The table below lists the maximum atomic spin moment, maximum gap near the Fermi level, defect formation energy and maximum shift of a host atom of 7 point defects in crystals that contain lithium. All values were calculated with PBE in the unnamed code.

```
crystal      crystal structure                                     defect  max. spin moment of an atom (μB)  max. gap near the Fermi level (eV)  defect formation energy (eV)  max. shift of a host atom (Å)
Li2TiF6               P4_2/mnm  F vacancy (site 2 of 2), cell of 35 atoms                               0.3                                4.57                          4.87                          0.430
Li2TaNbO6                   R3           H interstitial, cell of 41 atoms                               0.3                                3.40                          1.45                          0.473
Na4Li2MnCl8             I4/mmm               Na vacancy, cell of 29 atoms                               3.9                                1.61                          3.17                          0.361
LiCrSi2O6                 C2/c        Si-on-Cr antisite, cell of 40 atoms                               2.8                                1.45                          0.40                          0.256
NaLiCr2O4                  P-1               Cr vacancy, cell of 31 atoms                               2.3                                0.85                          3.58                          0.226
Na2LiRh3O6                C2/m        Rh-on-Na antisite, cell of 36 atoms                               1.3                                0.35                          5.03                          0.180
Li2MgMn3O8                R-3m        Mn-on-Li antisite, cell of 28 atoms                               3.7                                0.31                          1.57                          0.085
```

The maximum shift of a host atom spans a range from 0.085 Å for the Mn-on-Li antisite in Li2MgMn3O8 up to 0.473 Å for the H interstitial in Li2TaNbO6. These are the smallest and largest values in the table. There is a tendency in the table: where the maximum gap near the Fermi level is larger, the maximum shift of a host atom is usually larger as well. It is a tendency, not a strict law, so some crystals may not follow it. We can see an exception when we compare the F vacancy in Li2TiF6 with the H interstitial in Li2TaNbO6. The F vacancy in Li2TiF6 has the larger maximum gap near the Fermi level (4.57 eV against 3.40 eV), and yet its maximum shift of a host atom of 0.430 Å is smaller than the 0.473 Å of the H interstitial in Li2TaNbO6.